**Transverse speed of sound and shear modulus of crystals that contain selenium**

Listed here are 18 crystals that contain selenium with their transverse speed of sound and shear modulus, calculated at the PBEsol level using the unnamed code.

```
crystal                transverse speed of sound (km/s)  shear modulus (GPa)
OsTeSe (Pmn2_1)                                     2.8                 86.8
Zr2TeSe (Amm2)                                      3.0                 70.0
ScSe (rock salt)                                    2.9                 43.6
CaLa2Se4 (I-42d)                                    2.4                 35.2
Al2Cu2SeS3 (C2)                                     3.0                 34.4
Al4CdAs4Se (R3m)                                    2.8                 33.2
Zn4Te2SeS (P2/m)                                    2.2                 32.7
Zn6Se5S (P3m1)                                      2.4                 28.9
Zn2TeSe (P-4m2)                                     2.2                 26.0
InCuSeS (Pm)                                        2.1                 24.3
GaCdSbSe (R3m)                                      2.0                 23.4
NaSbSe2 (R-3m)                                      2.2                 23.1
In4SeS3 (Pm)                                        1.9                 20.0
AlAgTeSe (I2_12_12_1)                               1.8                 17.2
ZnCd2HgSe4 (Cm)                                     1.6                 16.8
Ca3MgSe4 (Imm2)                                     1.9                 11.5
Ge3SnSe8 (C2)                                       1.4                  9.8
Nb2Se5 (Pmmn)                                       1.1                  5.6
```

A higher transverse speed of sound usually goes together with a higher shear modulus in this table. Compared with OsTeSe, Al2Cu2SeS3 has a higher transverse speed of sound, 3.0 km/s against 2.8 km/s. Its shear modulus, however, is lower: 34.4 GPa for Al2Cu2SeS3 and 86.8 GPa for OsTeSe.